### Calculated maximum atomic spin moment and band gap on the k-point mesh for crystals that contain sodium

The table below lists the maximum atomic spin moment and band gap on the k-point mesh of 14 crystals that contain sodium, calculated with r2SCAN in VASP 6.6.1. The geometries entering these calculations come from a prior relaxation with PBE+U. Gaps under 0.1 eV are given as zero. Only the mean atomic mass stands apart from the calculated values, because it is determined by the formula.

| crystal | structure | max. spin moment of an atom (μB) | mean atomic mass (u) | gap on the k-point mesh (eV) |
|---|---|---|---|---|
| KNaCoF5 | C2/m | 3.20 | 27.0 | 1.2 |
| Na2AlNiF7 | Imma | 1.77 | 24.1 | 3.5 |
| Rb2Na4Ni2O5 | P4_2/mnm | 1.35 | 35.4 | 1.0 |
| KNa3Cr2F12 | P-4m2 | 1.95 | 24.4 | 0.5 |
| Na2CoO2 | C2/c | 2.55 | 27.4 | 0.6 |
| Na14Ni2O9 | P-3 | 1.56 | 23.3 | 0.0 |
| Na4MnF7 | I-4m2 | 3.76 | 23.3 | 1.1 |
| NaFeAg2O3 | P4_2/mnm | 2.81 | 48.9 | 0.7 |
| Na2Nb2MnO7 | Cmcm | 4.56 | 33.2 | 1.7 |
| Na4VHgO5 | Cmcm | 0.86 | 38.5 | 0.8 |
| RbNaVF6 | Imma | 0.96 | 30.4 | 0.8 |
| Na2CoSi2O6 | Fdd2 | 2.65 | 23.4 | 2.3 |
| NaZr2CoF11 | C2/m | 2.79 | 31.6 | 1.9 |
| Na2Mn5O10 | P-1 | 3.75 | 28.3 | 0.0 |

The maximum atomic spin moment does not appear to follow the band gap on the k-point mesh in any clear way across this table. The maximum atomic spin moment ranges from 0.86 μB for Na4VHgO5 up to 4.56 μB for Na2Nb2MnO7.